# Crystals that contain sulfur: elastic constant C44 and maximum zone-centre phonon frequency without LO shift

This table gives the elastic constant C44 and maximum zone-centre phonon frequency without LO shift of 9 crystals that contain sulfur. The values come from PBE+D3 calculations run in CP2K.

```
crystal            C44 (GPa)  max. phonon at Γ, no LO shift (cm⁻¹)
CdS (zinc blende)      25.41                                   233
Hg3TeSeS (P3m1)         8.21                                   236
In2SeS (P-6m2)          9.19                                   270
In2SeS (P-3m1)          9.58                                   271
Cd2Hg2SeS3 (P3m1)      11.42                                   281
GaInS2 (P6_3mc)        12.66                                   318
GaInS2 (R3m)           12.80                                   322
CdZnS2 (P3m1)          19.21                                   324
Ag2S (Pn-3m)            1.17                                   373
```

The maximum zone-centre phonon frequency without LO shift varies without a clear pattern when the crystals are compared by elastic constant C44.